The table lists the lattice parameter a and elastic constant C13 of 7 crystals of space group P4/mmm that contain nitrogen, calculated with SevenNet-l3i5 in SevenNet 0.13.0.

| crystal | a (Å) | C13 (GPa) |
|---|---|---|
| VCrN2 | 2.9373 | 187.95 |
| ScAlN2 | 3.0659 | 150.46 |
| ScGaN2 | 3.1296 | 141.58 |
| NbMoCN | 3.1442 | 176.53 |
| HfVCN | 3.1712 | 130.55 |
| Zr3HfN4 | 3.2472 | 135.71 |
| ScInN2 | 3.2560 | 114.21 |

The largest lattice parameter a belongs to ScInN2 (3.2560 Å), the smallest to VCrN2 (2.9373 Å). Crystals with a higher elastic constant C13 tend to have a smaller lattice parameter a. NbMoCN departs from this trend: its elastic constant C13 of 176.53 GPa exceeds the 150.46 GPa of ScAlN2, yet its lattice parameter a of 3.1442 Å is larger than the 3.0659 Å of ScAlN2. Along the series ScAlN2 3.0659 Å, ScGaN2 3.1296 Å, ScInN2 3.2560 Å, where one element moves down its group, the lattice parameter a rises at each step.